Films that contain oxygen: surface energy, ionisation energy and minimum direct gap

The table lists the surface energy, ionisation energy and minimum direct gap of 9 films that contain oxygen, calculated with LDA in Quantum ESPRESSO.

| crystal | crystal structure | film | surface energy (J/m²) | ionisation energy (eV) | minimum direct gap (eV) |
|---|---|---|---|---|---|
| ZnCdO2(11-20) | R3m | 6.6 Å | 0.9 | 6.039 | 0.865 |
| GaCuO2(10-10) | P6_3/mmc | 7.6 Å | 1.0 | 5.265 | 1.417 |
| TaNbO5(100) | Pmn2_1 | 9.5 Å | 1.0 | 6.440 | 2.194 |
| GeO2(0001) | P3_221 | 11.3 Å | 1.1 | 8.510 | 3.053 |
| ZrO2(100) | P4_2/nmc | 10.7 Å | 1.5 | 5.953 | 3.380 |
| La2AlGaO6(11-20) | R-3 | 5.4 Å | 1.3 | 6.181 | 3.419 |
| ZrHfO4(010) | Pmmn | 3.5 Å | 1.2 | 6.316 | 3.672 |
| MgO(001) | rock salt | 8.3 Å | 1.2 | 5.533 | 3.731 |
| TaAlO4(100) | I-4m2 | 3.8 Å | 1.0 | 8.007 | 4.417 |

The values show no clear connection between ionisation energy and minimum direct gap. ZnCdO2(11-20) and ZrO2(100) have nearly the same ionisation energy (6.039 eV and 5.953 eV) but clearly different minimum direct gaps (0.865 eV and 3.380 eV).